Worked example with crystals of space group Pmm2: volume per atom and longitudinal speed of sound

Below you will find 19 crystals of space group Pmm2. Their volume per atom and longitudinal speed of sound were calculated with MACE-MPA-0, and MACE 0.3.16 was the program used.

<table>
<tr><th>crystal</th><th>volume per atom (Å³)</th><th>longitudinal speed of sound (km/s)</th></tr>
<tr><td>Fe2Ni4PdPt</td><td>12.48</td><td>5.453</td></tr>
<tr><td>TiFeCoNi</td><td>12.34</td><td>5.675</td></tr>
<tr><td>MgCd2HgSe4</td><td>29.66</td><td>3.297</td></tr>
<tr><td>Mg3CdTe3S</td><td>32.04</td><td>3.854</td></tr>
<tr><td>ZrPtSiGe</td><td>17.21</td><td>4.585</td></tr>
<tr><td>Ni3Ag3Sn2</td><td>16.12</td><td>3.829</td></tr>
<tr><td>Ga2In2SbAsP2</td><td>26.53</td><td>4.361</td></tr>
<tr><td>GaIn3SbAs3</td><td>29.73</td><td>3.817</td></tr>
<tr><td>KNb2BiO6</td><td>13.90</td><td>5.422</td></tr>
<tr><td>Mn2FeCo3Ni6</td><td>11.35</td><td>6.064</td></tr>
<tr><td>Mg2CdHgTe3S</td><td>33.14</td><td>3.366</td></tr>
<tr><td>KLaZr2O6</td><td>14.75</td><td>6.451</td></tr>
<tr><td>NiPdSiGe</td><td>13.85</td><td>4.650</td></tr>
<tr><td>Ni2AgSn</td><td>14.97</td><td>4.119</td></tr>
<tr><td>AlGe2Sn</td><td>21.29</td><td>4.000</td></tr>
<tr><td>MgCdSeS</td><td>26.66</td><td>4.206</td></tr>
<tr><td>Ga6Bi5Sb</td><td>32.06</td><td>3.207</td></tr>
<tr><td>Ca2TiSnO6</td><td>13.08</td><td>5.849</td></tr>
<tr><td>NiIrW2</td><td>14.26</td><td>5.090</td></tr>
</table>

Looking down the column, KLaZr2O6 has the highest longitudinal speed of sound in the table (6.451 km/s), while Ga6Bi5Sb has the lowest (3.207 km/s). One trend stands out: when the longitudinal speed of sound is higher, the volume per atom is in most cases smaller.

Not every pair follows it. Compare KLaZr2O6 and Fe2Ni4PdPt: the longitudinal speed of sound of KLaZr2O6 is 6.451 km/s, that of Fe2Ni4PdPt is 5.453 km/s, but for the volume per atom we find 14.75 Å³ for KLaZr2O6 and 12.48 Å³ for Fe2Ni4PdPt, so the volume per atom of KLaZr2O6 is larger. Likewise, comparing MgCdSeS and Ni3Ag3Sn2 shows that the tendency does not always hold. The longitudinal speed of sound is higher for MgCdSeS (4.206 km/s) than for Ni3Ag3Sn2 (3.829 km/s), but the volume per atom is larger for MgCdSeS (26.66 Å³) than for Ni3Ag3Sn2 (16.12 Å³).